Calculation of lattice parameter b and mean nearest-neighbour distance for crystals of space group C2/c that contain oxygen

Below, 8 crystals of space group C2/c that contain oxygen are listed together with their lattice parameter b and mean nearest-neighbour distance, which were obtained from LDA calculations in Quantum ESPRESSO 7.5.

```
crystal      b (Å)  mean nearest-neighbour distance (Å)
LaNbO4     11.2690                                1.969
YNbO4      10.7712                                1.945
NbAlO4      9.9529                                1.842
CaCdSi2O6   9.2866                                1.733
Li2CuO2     8.9807                                1.866
CaMgSi2O6   8.7596                                1.720
MgSiO3      8.6192                                1.689
Rb2Cr2O7    7.3119                                1.834
```

Crystals with a larger mean nearest-neighbour distance tend to have a larger lattice parameter b as well. One exception is given by Rb2Cr2O7, whose mean nearest-neighbour distance (1.834 Å) is larger than that of CaMgSi2O6 (1.720 Å) while its lattice parameter b (7.3119 Å) is smaller than that of CaMgSi2O6 (8.7596 Å).

Although NbAlO4 and Rb2Cr2O7 have almost equal mean nearest-neighbour distances (1.842 Å and 1.834 Å), their lattice parameters b are clearly different, at 9.9529 Å and 7.3119 Å. The largest mean nearest-neighbour distance in the table is found for LaNbO4 (1.969 Å), the smallest for MgSiO3 (1.689 Å).